### Crystals of two elements, computed Young's modulus, maximum zone-centre phonon frequency without LO shift and longitudinal speed of sound

For 19 crystals of two elements, the Young's modulus, maximum zone-centre phonon frequency without LO shift and longitudinal speed of sound were calculated in UPET with PET-OMat-S. The results are tabulated here. The mean atomic mass requires no calculation beyond the formula.

```
crystal             Young's modulus (GPa)  max. phonon at Γ, no LO shift (cm⁻¹)  mean atomic mass (u)  longitudinal speed of sound (km/s)
NbIr3 (Cu3Au type)                    470                                159.77                167.39                               5.452
Al2O3 (R-3c)                          368                                718.87                 20.39                              10.544
GeO2 (Pa-3)                           348                                657.36                 34.88                               8.065
MnCo3 (C2/m)                          250                                245.18                 57.93                               5.562
Co3B (P-3m1)                          170                                629.95                 46.90                               5.866
AgPt7 (Fm-3m)                         154                                205.22                184.18                               3.916
Cu3Rh (Cmmm)                          151                                262.78                 73.39                               4.993
NiPd (WC type)                        150                                245.03                 82.56                               4.948
ScAs (rock salt)                      126                                217.91                 59.94                               5.588
Co4Ag (C2)                            119                                274.83                 68.72                               4.755
Fe3Pt (Cu3Au type)                    105                                264.09                 90.65                               4.002
VCo2 (CdI2 type)                       87                                254.69                 56.27                               5.185
MgAu (CsCl type)                       86                                188.31                110.64                               3.489
NiAg3 (Pmm2)                           75                                191.29                 95.58                               3.800
MgAl3 (Cmmm)                           71                                314.89                 26.31                               6.203
ZnSe (wurtzite)                        69                                201.98                 72.18                               4.248
BaHg (CsCl type)                       35                                 63.33                168.96                               2.390
In2Te5 (I4/m)                          33                                178.72                123.95                               2.475
GeSe2 (I-42d)                          25                                280.48                 76.86                               2.544
```

In most cases, the Young's modulus is higher where the longitudinal speed of sound is higher. One case against the trend: for MgAl3 the longitudinal speed of sound is 6.203 km/s and the Young's modulus is 71 GPa, for AgPt7 the longitudinal speed of sound is 3.916 km/s and the Young's modulus is 154 GPa. The higher longitudinal speed of sound here comes with the lower Young's modulus. Range of the Young's modulus: from 25 GPa for GeSe2 to 470 GPa for NbIr3.